### Crystals of space group I4_1/amd: band gaps

Calculated with MS2 in VASP: band gaps for 12 crystals of space group I4_1/amd. The input structures are PBE relaxed structures. Mean atomic mass is taken from the formula alone.

\begin{tabular}{lrr}
\hline
crystal & mean atomic mass (u) & band gap (eV) \\
\hline
ZrO2 & 41.1 & 4.2 \\
CdNi2O4 & 42.0 & 0.0 \\
BaCu2O2 & 59.3 & 1.5 \\
Cu2PbO2 & 73.3 & 0.7 \\
TiNbN2 & 42.2 & 0.0 \\
Sn & 118.7 & 0.0 \\
HfNbN2 & 74.9 & 0.0 \\
CaCu2O2 & 39.8 & 1.6 \\
SrCu2O2 & 49.3 & 2.0 \\
CaCrO4 & 26.0 & 2.4 \\
VO2 & 27.6 & 0.0 \\
HfO2 & 70.2 & 4.6 \\
\hline
\end{tabular}

Here band gap says little about mean atomic mass.